Crystals of space group P6/mmm: volume per atom and Fermi velocity

We used Quantum ESPRESSO 7.5 with WC to calculate the volume per atom and Fermi velocity of 10 crystals of space group P6/mmm. The table shows what came out. The mean atomic mass in the table is not a calculated result, since it follows directly from the formula.

| crystal | volume per atom (Å³) | mean atomic mass (u) | mean Fermi velocity (×10⁵ m/s) |
|---|---|---|---|
| NbB2 | 9.1 | 38.18 | 8.266 |
| WSi2 | 13.9 | 80.00 | 8.245 |
| YGa2 | 20.3 | 76.12 | 6.357 |
| YB2 | 11.9 | 36.84 | 6.007 |
| LaCu2 | 19.8 | 88.67 | 5.465 |
| SrGa2 | 25.1 | 75.69 | 5.242 |
| LaAu2 | 23.4 | 177.62 | 4.581 |
| LaGa2 | 23.2 | 92.79 | 4.510 |
| LaAg2 | 23.4 | 118.22 | 4.105 |
| Ti | 16.5 | 47.87 | 2.308 |

In general, the mean atomic mass and the volume per atom go up together, although not in every case. LaCu2 and SrGa2 depart from this pattern. The mean atomic mass is higher for LaCu2 (88.67 u) than for SrGa2 (75.69 u), yet the volume per atom of LaCu2, at 19.8 Å³, is smaller than the 25.1 Å³ found for SrGa2. The largest volume per atom we found belongs to SrGa2, at 25.1 Å³. The smallest belongs to NbB2, at 9.1 Å³.